# Selected crystals of space group I4mm that contain sulfur and their calculated densities of states near the Fermi level

Listed below are 6 crystals of space group I4mm that contain sulfur together with their densities of states near the Fermi level. These quantities were computed with PBEsol, and the calculations were run in GPAW 26.7.0. The calculations rest on crystal structures obtained beforehand by relaxation with PBE. The mean atomic mass follows from the formula of each compound and is included for reference, not as a calculated result.

| crystal | mean atomic mass (u) | DOS within 0.2 eV of the Fermi level (states/eV per atom) |
|---|---|---|
| HfMoS5 | 62 | 0.6 |
| TaSbS5 | 66 | 0.4 |
| VMoS5 | 44 | 0.7 |
| TaNbS5 | 62 | 0.5 |
| TaVS5 | 56 | 0.6 |
| RuMoS5 | 51 | 1.0 |

The density of states near the Fermi level and the mean atomic mass vary largely in opposite directions: a higher density of states near the Fermi level usually coincides with a lower mean atomic mass. A counterexample is provided by RuMoS5 and VMoS5. With a density of states near the Fermi level of 1.0 states/eV per atom, RuMoS5 exceeds the 0.7 states/eV per atom of VMoS5 in this respect, yet its mean atomic mass is higher: 51 u, as opposed to 44 u for VMoS5. On average, the density of states near the Fermi level is 0.8 states/eV per atom for the 3 crystals that contain molybdenum and 0.5 states/eV per atom for the others.